This section treats 7 crystals of space group P-3m1. The table gives their density and mean nearest-neighbour distance, each computed with MACE-MPA-0 in MACE.

| crystal | density (g/cm³) | mean nearest-neighbour distance (Å) |
|---|---|---|
| EuMg2Sb2 | 4.967 | 2.9671 |
| EuZn2As2 | 6.506 | 2.6592 |
| Co3Cu2 | 8.926 | 2.4833 |
| HfTaMoC3 | 12.040 | 2.2288 |
| Ba2SrV3O9 | 5.784 | 2.1509 |
| As2O3 | 5.562 | 2.1115 |
| NaAlGaAgO4 | 5.016 | 2.0234 |

HfTaMoC3 shows the highest density in the table (12.040 g/cm³), while EuMg2Sb2 shows the lowest (4.967 g/cm³). The mean nearest-neighbour distance does not follow the density in any evident way here. Averaged over the 3 crystals that contain oxygen, the density is 5.454 g/cm³. For the rest of the table it is 8.110 g/cm³. A near match in density between EuMg2Sb2 (4.967 g/cm³) and NaAlGaAgO4 (5.016 g/cm³) does not carry over to the mean nearest-neighbour distance, which is 2.9671 Å for the one and 2.0234 Å for the other.